# Computed bulk modulus and elastic constant C44 for crystals that contain rhenium

We calculated the bulk modulus and elastic constant C44 of 6 crystals that contain rhenium using PBEsol as implemented in GPAW. The table below collects the values. The column of mean atomic masses derived from the formulas, not from the calculations.

| crystal | structure | bulk modulus (GPa) | C44 (GPa) | mean atomic mass (u) |
|---|---|---|---|---|
| TaRe2 | I4/mmm | 325.50 | 156 | 184 |
| VReB4 | P-6m2 | 300.83 | 271 | 47 |
| Fe2ReSi | Heusler | 289.62 | 110 | 81 |
| ReO3 | ReO3 type | 256.26 | 71 | 59 |
| GaCo2Re | Heusler | 245.33 | 139 | 93 |
| Cs2ReCl6 | Fm-3m | 12.10 | 8 | 74 |

Crystals with a higher bulk modulus mostly had a higher elastic constant C44 as well. Not every pair followed this tendency. TaRe2 had the higher bulk modulus (325.50 GPa against 300.83 GPa for VReB4), yet its elastic constant C44 was lower: 156 GPa against 271 GPa. At one end of the range was VReB4, with an elastic constant C44 of 271 GPa. At the other was Cs2ReCl6, with 8 GPa.